### Data set on crystals that contain indium: Fermi velocities

For 16 crystals that contain indium, the Fermi velocities were computed with PBEsol using Quantum ESPRESSO, and the results are collected in the following table. Prior to these calculations, the structures had been relaxed using PBE. The mean atomic mass in the table is not a calculated result but follows from the chemical formula.

```
crystal   structure  mean atomic mass (u)  mean Fermi velocity (×10⁵ m/s)
GaInSbN        P3m1                    80                           4.386
MnInNi2     Heusler                    72                           4.589
NaInO        P4/mmm                    51                           5.250
SrInP         P-6m2                    78                           5.459
NaInS        P4/mmm                    57                           6.153
LiIn          Fd-3m                    61                           6.313
NaInSe       P4/mmm                    72                           6.430
In2NiSn        P3m1                   102                           6.879
InP       rock salt                    73                           7.348
ZnInNiSb       P3m1                    90                           7.668
InAuPdPt       Pmm2                   153                           8.297
In2CuSn        P3m1                   103                           8.705
InAuPd2     Heusler                   131                           8.739
Mg2InAu        Pmm2                    90                           9.916
InCuAg          R3m                    95                          10.687
InAg2Au     Heusler                   132                          12.664
```

The Fermi velocities range from 4.386 ×10⁵ m/s for GaInSbN to 12.664 ×10⁵ m/s for InAg2Au. When the crystals are compared in pairs, the one with the higher Fermi velocity usually also has the higher mean atomic mass. Compare LiIn and GaInSbN: the Fermi velocity is higher for LiIn (6.313 ×10⁵ m/s against 4.386 ×10⁵ m/s), whereas the mean atomic mass of LiIn is lower (61 u against 80 u). This does not follow the tendency. A mean Fermi velocity of 9.904 ×10⁵ m/s is obtained for the 4 crystals that contain gold, compared with 6.656 ×10⁵ m/s for the others. In NaInO 5.250 ×10⁵ m/s, NaInS 6.153 ×10⁵ m/s, NaInSe 6.430 ×10⁵ m/s, where one element is exchanged for successive members of the same group, the Fermi velocity grows from each compound to the next.